Crystals of space group P3m1: calculated elastic constant C33, bulk modulus, elastic constant C11 and lattice parameter a

The following table gives calculated values for the elastic constant C33, bulk modulus, elastic constant C11 and lattice parameter a of 10 crystals of space group P3m1. The calculations were carried out in the unnamed plane-wave code with PBE+D3(BJ).

| crystal | C33 (GPa) | bulk modulus (GPa) | C11 (GPa) | a (Å) |
|---|---|---|---|---|
| MoSeS | 64.10 | 58.43 | 207.19 | 3.21 |
| W2Mo2TeSe7 | 67.18 | 55.72 | 186.77 | 3.30 |
| Ta2Mo2TeSe7 | 64.81 | 52.40 | 163.13 | 3.38 |
| ZrNb2SnS8 | 48.61 | 43.19 | 146.59 | 3.49 |
| TiSn3Se4S4 | 34.31 | 36.23 | 117.95 | 3.68 |
| Sc2TeSe | 79.85 | 50.38 | 98.46 | 3.84 |
| Nb2Te3Se | 73.89 | 43.26 | 95.84 | 3.57 |
| MgCdPI | 30.22 | 26.57 | 68.49 | 4.35 |
| In4Se3S | 37.09 | 27.49 | 64.66 | 4.00 |
| NaInI4 | 31.05 | 21.62 | 25.53 | 4.33 |

Among these crystals, the lattice parameter a is largest for MgCdPI and smallest for MoSeS, with values of 4.35 Å and 3.21 Å respectively. There is a general tendency for the lattice parameter a to be smaller where the elastic constant C11 is higher. The tendency does not hold for every pair. Compare TiSn3Se4S4 and Nb2Te3Se: TiSn3Se4S4 has the higher elastic constant C11 (117.95 GPa against 95.84 GPa), while its lattice parameter a is larger (3.68 Å against 3.57 Å). Not every crystal in this list is known to be makeable. Calculations of this kind cannot decide that, and some of these crystals exist only on paper.